**Band gap, electron affinity and ionisation energy in films that contain arsenic**

Using HSE06 as implemented in VASP 6.6.1, the band gap, electron affinity and ionisation energy were computed for 8 films that contain arsenic. The table summarizes these values. The crystal structures were relaxed beforehand with a different method, r2SCAN.

| crystal | crystal structure | film | band gap (eV) | electron affinity (eV) | ionisation energy (eV) |
|---|---|---|---|---|---|
| TiRhAs(110) | half-Heusler | 6.2 Å | 0.3 | 3.9 | 4.1 |
| Ga2BAs3(11-20) | P3m1 | 7.7 Å | 1.4 | 4.0 | 5.4 |
| Al2CuAsSe2(100) | I-4m2 | 3.9 Å | 1.8 | 3.6 | 5.4 |
| AlAs(110) | zinc blende | 8.0 Å | 1.9 | 4.0 | 5.9 |
| B5SbAs4(11-20) | R3m | 3.4 Å | 1.9 | 3.9 | 5.8 |
| In2SbAs(11-20) | P3m1 | 4.4 Å | 2.2 | 3.4 | 5.5 |
| InAs(110) | zinc blende | 4.3 Å | 2.2 | 3.3 | 5.5 |
| ScAsO4(110) | I4_1/amd | 4.8 Å | 5.2 | 3.8 | 9.1 |

In this set, ScAsO4(110) stands at the top in band gap, with 5.2 eV, and TiRhAs(110) at the bottom, with 0.3 eV. Crystals with a higher ionisation energy tend to have a larger band gap as well, although the relation is not strict. A case that does not fit is that of AlAs(110) and In2SbAs(11-20). The ionisation energy is 5.9 eV for AlAs(110) and 5.5 eV for In2SbAs(11-20), and the band gap is 1.9 eV and 2.2 eV, so the crystal with the higher ionisation energy here has the smaller band gap.